The table below lists the gap between filled and empty levels and defect formation energy of 10 point defects in crystals that contain selenium, all calculated with r2SCAN+rVV10 in VASP 6.6.1.

\begin{tabular}{lrrrr}
\hline
crystal & crystal structure & defect & gap between filled and empty levels (eV) & defect formation energy (eV) \\
\hline
W3MoTe4Se4 & Pm & W-on-Te antisite (site 4 of 4), cell of 24 atoms & 0.04 & 4.279 \\
Mo4Te4Se3S & Pm & Se vacancy (site 1 of 3), cell of 23 atoms & 0.03 & 3.418 \\
WMoTe2Se2 & P3m1 & W vacancy (site 1 of 2), cell of 35 atoms & 0.00 & 3.391 \\
WMoSe2S2 & P3m1 & Se vacancy (site 3 of 4), cell of 35 atoms & 0.47 & 2.790 \\
MoTeSe & Cm & Te vacancy (site 1 of 4), cell of 23 atoms & 0.34 & 2.387 \\
WSe2 & P6\_3/mmc & Se vacancy, cell of 23 atoms & 0.64 & 2.351 \\
PtSn3Se8 & P-3m1 & Se vacancy (site 3 of 4), cell of 35 atoms & 0.00 & 2.258 \\
PdSeS & Pca2\_1 & Pd vacancy, cell of 23 atoms & 0.00 & 1.935 \\
PtSn2Se3S3 & Cm & Se vacancy (site 1 of 3), cell of 35 atoms & 0.63 & 1.915 \\
Ge2Sn2Se3S & Pm & Ge vacancy (site 2 of 4), cell of 31 atoms & 0.10 & 1.384 \\
\hline
\end{tabular}

A close match in defect formation energy does not guarantee one in gap between filled and empty levels. The Pd vacancy in PdSeS and the Se vacancy in PtSn2Se3S3, at 1.935 eV and 1.915 eV, have gaps between filled and empty levels of 0.00 eV and 0.63 eV. In this set, the gap between filled and empty levels does not follow the defect formation energy in any recognisable way.

The defects are neutral, and their energies refer to atoms exchanged with the pure elements.